**Overview of crystals of three elements with calculated density, elastic constant C44 and bulk modulus**

The values in this table come from PET-OMat-S+D3(BJ) calculations in UPET and cover the density, elastic constant C44 and bulk modulus of 9 crystals of three elements.

\begin{tabular}{lrrrr}
\hline
crystal & structure & density (g/cm³) & C44 (GPa) & bulk modulus (GPa) \\
\hline
Cs5Sr2Bi3 & I4/mmm & 4.85 & 7.1 & 14 \\
Mg2PCl & R3m & 1.98 & 11.6 & 36 \\
HgCdTe2 & P3m1 & 6.75 & 10.6 & 40 \\
In2GeTe & I-42d & 5.43 & 25.4 & 41 \\
Hf5Se2S8 & P-3m1 & 6.56 & 14.2 & 41 \\
Si2SeS3 & P-3m1 & 3.38 & 3.8 & 42 \\
Zn4Te3Se & P-43m & 5.60 & 30.1 & 50 \\
Al2SbAs & R3m & 4.02 & 28.3 & 61 \\
Ge5SnN8 & R-3m & 6.66 & 137.3 & 205 \\
\hline
\end{tabular}

Ge5SnN8 has the highest elastic constant C44 in the table, at 137.3 GPa, and Si2SeS3 the lowest, at 3.8 GPa. Where the elastic constant C44 is higher, the bulk modulus is mostly higher too. Counter to this tendency, the bulk modulus of Mg2PCl (36 GPa) is lower than that of Si2SeS3 (42 GPa), even though the elastic constant C44 of Mg2PCl is higher (11.6 GPa vs 3.8 GPa).